The calculations covered 15 selenium-doped crystals. They were done in UPET with PET-OMat-S. The table records the change in volume per atom, distance to the site's neighbours and substitution energy for each.

```
crystal       crystal structure                                                             defect  change in volume (%)  mean distance to neighbours (Å)  substitution energy (eV)
SiC                    wurtzite                                         Se-doped, cell of 36 atoms                 0.942                             2.00                       5.0
BP                  zinc blende                                         Se-doped, cell of 54 atoms                 0.620                             2.08                       1.7
Ni3Sn2S2                   R-3m                                         Se-doped, cell of 28 atoms                 0.746                             2.32                       0.3
IrSbS                    Pmn2_1                                         Se-doped, cell of 24 atoms                 1.026                             2.57                       0.1
Al5In3P8                     Cm                                         Se-doped, cell of 32 atoms                 0.863                             2.61                      -0.1
GaAlAs2                     R3m                                         Se-doped, cell of 28 atoms                 0.671                             2.59                      -0.2
AuSnSb                    P2_13                                         Se-doped, cell of 24 atoms                -0.922                             2.77                      -0.3
Zn2Sn2Sb3As                  C2                                         Se-doped, cell of 32 atoms                -0.464                             2.75                      -0.5
Ga3In3Sb2As4               P3m1                                         Se-doped, cell of 36 atoms                -0.361                             2.65                      -0.5
GaAlSb2                   P-4m2                                         Se-doped, cell of 32 atoms                -0.665                             2.65                      -0.5
MgAgSb                   P4/nmm                                         Se-doped, cell of 24 atoms                -0.110                             3.06                      -0.8
Sr2AsF                   P4/mmm  Se-doped, −3% biaxial strain in the (001) plane, cell of 32 atoms                 0.030                             3.27                      -0.8
CdSnSbP                     R3m                                         Se-doped, cell of 28 atoms                 1.480                             2.79                      -0.9
CdGeAsP                     R3m                                         Se-doped, cell of 28 atoms                 0.470                             2.62                      -1.0
Al5BiSb4                  I-4m2                                         Se-doped, cell of 50 atoms                -1.102                             2.64                      -1.1
```

We saw a tendency in the table. Where the substitution energy was higher, the distance to the site's neighbours was mostly smaller. An exception appeared with Se-doped AuSnSb. Its substitution energy of -0.3 eV exceeded the -1.0 eV of Se-doped CdGeAsP. Its distance to the site's neighbours of 2.77 Å was nonetheless larger than that of Se-doped CdGeAsP, which was 2.62 Å. Se-doped MgAgSb was another exception. Its substitution energy was higher than that of Se-doped Al5BiSb4 (-0.8 eV against -1.1 eV). Yet its distance to the site's neighbours was larger than that of Se-doped Al5BiSb4 (3.06 Å against 2.64 Å). The highest substitution energy belonged to Se-doped SiC. It came to 5.0 eV. The lowest belonged to Se-doped Al5BiSb4, at -1.1 eV. All defects were neutral. Atoms were exchanged with the pure elements to get the energies.